# Calculated formation energy, volume per atom and band gap for crystals that contain scandium

The table gives calculated values of the formation energy, volume per atom and band gap for 6 crystals that contain scandium. The calculations were done in ABINIT 10.8.3 with LDA. It should be said that the mean atomic mass is taken from the formula and not from the calculations.

\begin{tabular}{lrrrr}
\hline
crystal & formation energy (eV/atom) & volume per atom (Å³) & mean atomic mass (u) & band gap (eV) \\
\hline
ScInN2 (I-42d) & -1.0686 & 14.390 & 46.95 & 2.0 \\
Sc2AlN3 (P-3m1) & -2.0624 & 9.932 & 26.49 & 0.2 \\
LiSc3Pd4 (Im-3m) & -0.8028 & 15.876 & 70.94 & 0.0 \\
Sc6InSnC2 (Fm-3m) & -0.8439 & 17.562 & 52.73 & 0.0 \\
Sc2Fe (I4/mcm) & -0.1366 & 17.061 & 48.59 & 0.0 \\
ScInO3 (R3c) & -2.8724 & 11.767 & 41.55 & 3.0 \\
\hline
\end{tabular}

As a rough trend, the formation energy is lower for crystals whose band gap is larger. An exception is ScInN2: its band gap is larger than that of Sc2AlN3 (2.0 eV against 0.2 eV), yet its formation energy is higher (-1.0686 eV/atom against -2.0624 eV/atom). Taking only the 3 crystals that contain indium, the mean band gap comes out as 1.7 eV, compared with 0.1 eV for the remaining ones.